### Calculated net spin moments per atom for crystals that contain manganese

For 15 crystals that contain manganese, the table gives the net spin moments per atom as calculated with LDA in GPAW 26.7.0. Before these calculations, the structures had been relaxed with another method, PBE. The mean atomic mass follows from the chemical formula alone and did not need any calculation.

| crystal | mean atomic mass (u) | net moment per atom (μB) |
|---|---|---|
| Mn2O3 (R-3c) | 31.6 | 1.38 |
| MnFeCo3Ni3 (P-4m2) | 58.0 | 1.35 |
| MnPtSb (half-Heusler) | 123.9 | 1.34 |
| MnNiPdPt (Pmmm) | 103.8 | 1.11 |
| Mn2ZnSe4 (spinel) | 70.2 | 1.06 |
| Mn3Ge (P6_3/mmc) | 59.4 | 1.05 |
| LiMn2Te4 (spinel) | 89.6 | 0.96 |
| ScMn6Sn6 (P6/mmm) | 83.6 | 0.96 |
| MgMn6Ga3As3 (P-6m2) | 60.6 | 0.89 |
| MnMoGe2 (P2_1) | 74.0 | 0.56 |
| Mn3Co3S8 (R-3m) | 42.7 | 0.42 |
| MnS (NiAs type) | 43.5 | 0.00 |
| BaMnGe (P4/nmm) | 88.3 | 0.00 |
| MnCoNi2 (Pmmm) | 57.8 | 0.00 |
| ZrMnOsMo (I-4m2) | 108.1 | 0.00 |

Sorting by net spin moment per atom does not bring the mean atomic mass into any recognisable order for this set. The net spin moment per atom of MnFeCo3Ni3 (1.35 μB) is close to that of MnPtSb (1.34 μB). Their mean atomic mass, however, differs clearly: 58.0 u for MnFeCo3Ni3, 123.9 u for MnPtSb.